For this report, the mean nearest-neighbour distance, density and band gap of 9 crystals of space group P4/mmm that contain bromine were calculated with PBE using CP2K 2026.2, and the results are collected in the following table. Unlike the other columns, the mean atomic mass was not calculated but taken from the formula of each crystal.

```
crystal     mean atomic mass (u)  mean nearest-neighbour distance (Å)  density (g/cm³)  band gap (eV)
Cs2CaSnBr6                    90                                3.146            3.748           1.30
Rb2CaSnBr6                    81                                3.126            3.403           1.29
K2SnPbBr6                     88                                3.202            3.482           1.01
K2PdBr4                       72                                2.773            3.297           0.99
LaSc2S4Br                     55                                2.590            3.052           0.61
Rb2Sn2H5Br                    49                                2.463            3.656           0.00
Rb2CdSnBr6                    88                                3.037            3.858           0.00
La2GaBiBr3                   114                                3.017            5.458           0.00
Cs2AlCuBr6                    84                                2.817            4.306           0.00
```

At 5.458 g/cm³, the density of La2GaBiBr3 is the highest in the table, whereas LaSc2S4Br has the lowest density, with 3.052 g/cm³. Crystals with a higher mean atomic mass tend to have a higher density as well, although this is a general tendency and not a strict rule. Cs2CaSnBr6 does not follow this trend, however: its mean atomic mass is higher than that of Cs2AlCuBr6 (90 u against 84 u), yet its density, 3.748 g/cm³, is lower than the 4.306 g/cm³ of Cs2AlCuBr6. For Cs2CaSnBr6 the volume per atom is 40.05 Å³, while for Cs2AlCuBr6 it is 32.23 Å³. Because density is obtained by dividing the mean atomic mass by the volume per atom, this larger volume is why Cs2CaSnBr6 is the less dense crystal, even though its atoms are heavier.